**Calculated net spin moment per atom and volume per atom of crystals of space group Cm**

The table lists net spin moment per atom and volume per atom for 9 crystals of space group Cm, calculated with PBEsol in the unnamed plane-wave code.

| crystal | net moment per atom (μB) | volume per atom (Å³) |
|---|---|---|
| Co3PtRh2 | 1.14 | 12.481 |
| VMnAg5 | 0.94 | 16.065 |
| Cs4Cr2S5 | 0.55 | 38.641 |
| Al2CoPd6 | 0.25 | 13.953 |
| Sr5Cr5Si6 | 0.21 | 23.755 |
| TiNb2VO8 | 0.18 | 12.507 |
| Zr2TaCo3 | 0.16 | 15.258 |
| TaAl2Co3 | 0.08 | 12.482 |
| MgCoSn2O4 | 0.00 | 14.028 |

A relation between net spin moment per atom and volume per atom cannot be made out from these values. The volume per atom is largest for Cs4Cr2S5 (38.641 Å³) and smallest for Co3PtRh2 (12.481 Å³).